## Computed density and minimum optical phonon frequency for a set of crystals of space group P-6m2

Listed below are 16 crystals of space group P-6m2 with their density and minimum optical phonon frequency, calculated in CP2K 2026.2 at the PBE level.

| crystal | density (g/cm³) | min. optical phonon at Γ (cm⁻¹) |
|---|---|---|
| AlBN2 | 2.682 | -251.3 |
| Ca3Se2S | 3.307 | 70.2 |
| ScAlN2 | 3.489 | -137.6 |
| AlGaIn2S6 | 4.005 | -102.1 |
| KSn2AsBr2 | 4.353 | 43.0 |
| Ti2BrN | 5.665 | 142.9 |
| Tl3BrCl2 | 5.847 | 23.7 |
| Ga2InCuO4 | 6.364 | 47.7 |
| ZrMoN2 | 7.965 | 123.9 |
| Pd2TeSe | 8.337 | 78.5 |
| CuAuSn2 | 9.405 | 44.3 |
| ZrHfN2 | 10.351 | 146.2 |
| HfVN2 | 10.561 | 140.4 |
| Pt2SeS | 11.503 | 39.5 |
| Ta2AsP | 11.627 | 149.7 |
| TaMoN2 | 12.029 | 149.9 |

- The density and the minimum optical phonon frequency tend to rise together: where the density is higher, the minimum optical phonon frequency is mostly higher as well.
- Pt2SeS and Ti2BrN depart from this tendency. The density of Pt2SeS is higher (11.503 g/cm³ against 5.665 g/cm³), but its minimum optical phonon frequency is lower (39.5 cm⁻¹ against 142.9 cm⁻¹).
- TaMoN2 shows the highest density in the table, 12.029 g/cm³. The lowest density, 2.682 g/cm³, belongs to AlBN2.
- The mean density is 3.392 g/cm³ among the 3 crystals that contain aluminium and 8.255 g/cm³ among the others.

PBE usually gives volumes slightly larger than measured, and so densities slightly too low. The table lists phonon frequencies, with imaginary frequencies entered as negative numbers. Any negative entry means the structure is not stable in this arrangement. The calculations say nothing about whether every crystal here can be made. Some have so far existed only on paper.